**Distance to the site's neighbours and change in volume per atom of point defects in crystals that contain bromine**

For 8 point defects in crystals that contain bromine, the distance to the site's neighbours and change in volume per atom given here were calculated with PBE, using Quantum ESPRESSO.

| crystal | crystal structure | defect | mean distance to neighbours (Å) | change in volume (%) |
|---|---|---|---|---|
| Hg3SeSBr2 | C2 | 16.7% Al | 2.30 | 18.450 |
| RbKIBr | P4/mmm | 25% Ba | 3.38 | 3.678 |
| CdBiS2Br | C2/m | Cl-doped, cell of 30 atoms | 2.92 | 1.716 |
| Mg2PBr | Cm | 25% Se, −3% biaxial strain in the (11-20) plane | 2.61 | 1.710 |
| LiBr | rock salt | 12.5% Mn | 2.77 | 1.241 |
| RbPb2PBr2 | P-6m2 | 12.5% Se | 3.27 | -0.270 |
| NaBr | rock salt | S-doped, cell of 32 atoms | 2.96 | -0.575 |
| Ti2PBr | P-6m2 | 11.1% S | 2.63 | -1.516 |

The distance to the site's neighbours is largest for RbKIBr with 25% Ba and smallest for Hg3SeSBr2 with 16.7% Al, with values of 3.38 Å and 2.30 Å. The change in volume per atom does not follow the distance to the site's neighbours in any clear way here.